## Maximum shift of a host atom, defect formation energy and maximum gap near the Fermi level of point defects in crystals that contain silicon: calculated values

For 8 point defects in crystals that contain silicon, the maximum shift of a host atom, defect formation energy and maximum gap near the Fermi level were calculated with VASP 6.6.1 at the r2SCAN level. The results are given in the table.

| crystal | crystal structure | defect | max. shift of a host atom (Å) | defect formation energy (eV) | max. gap near the Fermi level (eV) |
|---|---|---|---|---|---|
| SiGe | C2/m | Ge-on-Si antisite (site 3 of 3), cell of 36 atoms | 0.0 | 0.0 | 0.7 |
| ScInSi2O7 | C2 | O vacancy (site 1 of 4), cell of 32 atoms | 0.6 | 6.2 | 3.5 |
| K6Si2O7 | P2_1/c | K vacancy (site 2 of 3), cell of 29 atoms | 0.4 | 3.6 | 4.3 |
| SnSiO4 | Pc | Sn vacancy, cell of 23 atoms | 1.3 | 10.0 | 1.9 |
| SiGe4SnN8 | C2/m | Sn-on-Ge antisite (4-fold site), cell of 28 atoms | 0.1 | 0.7 | 2.0 |
| Hf2SiSnO8 | Cmm2 | O vacancy (site 2 of 4), cell of 23 atoms | 0.6 | 5.2 | 3.0 |
| Si7Ge | Pm | Ge-on-Si antisite (site 1 of 7), cell of 32 atoms | 0.0 | 0.0 | 0.5 |
| SiO2 | P4_2/mnm | H interstitial, cell of 25 atoms | 0.2 | 6.7 | 6.5 |

When the crystals are divided according to whether they contain germanium, mean maximum shifts of a host atom of 0.0 Å (for the 3 that do) and 0.6 Å (for the others) are found. Where the defect formation energy is higher, the maximum shift of a host atom is mostly larger too. A departure from this tendency is seen for the H interstitial in SiO2 and the O vacancy in Hf2SiSnO8. Although the defect formation energy of the H interstitial in SiO2 (6.7 eV) is higher than that of the O vacancy in Hf2SiSnO8 (5.2 eV), its maximum shift of a host atom is smaller, at 0.2 Å against 0.6 Å. The energies given are for neutral defects, with atoms taken from or given to the pure elements.